For 9 crystals of space group P3m1 that contain phosphorus, the minimum direct gaps were calculated with r2SCAN in GPAW, and the table gathers the results. These calculations start from structures that had already been relaxed with PBE. The mean atomic mass column is read off the formula, not computed in the runs.

```
crystal      mean atomic mass (u)  minimum direct gap (eV)
In2AsP                       83.9                    0.319
AlInAsP                      61.9                    1.136
Ga2AsP                       61.3                    1.153
Al8Sb3As3P2                  54.2                    0.510
AlGa5P6                      46.8                    1.781
K2Mg2SbP                     46.6                    0.437
B3SbAsP                      43.3                    1.604
Al2AsP                       40.0                    2.351
GaAlP2                       39.7                    2.023
```

The largest minimum direct gap in the table belongs to Al2AsP, at 2.351 eV, and the smallest minimum direct gap to In2AsP, at 0.319 eV. In most rows, minimum direct gap and mean atomic mass pull in opposite directions: a larger minimum direct gap usually comes with a lower mean atomic mass. One pair that goes against it is Ga2AsP and K2Mg2SbP. Although Ga2AsP has the larger minimum direct gap, 1.153 eV compared with 0.437 eV, its mean atomic mass of 61.3 u is higher than the 46.6 u of K2Mg2SbP. Replacing one element, step by step, by the one below it in the same group lowers the minimum direct gap throughout: Al2AsP 2.351 eV, Ga2AsP 1.153 eV, In2AsP 0.319 eV. The 5 crystals that contain aluminium have a mean minimum direct gap of 1.560 eV, against 0.878 eV for the rest.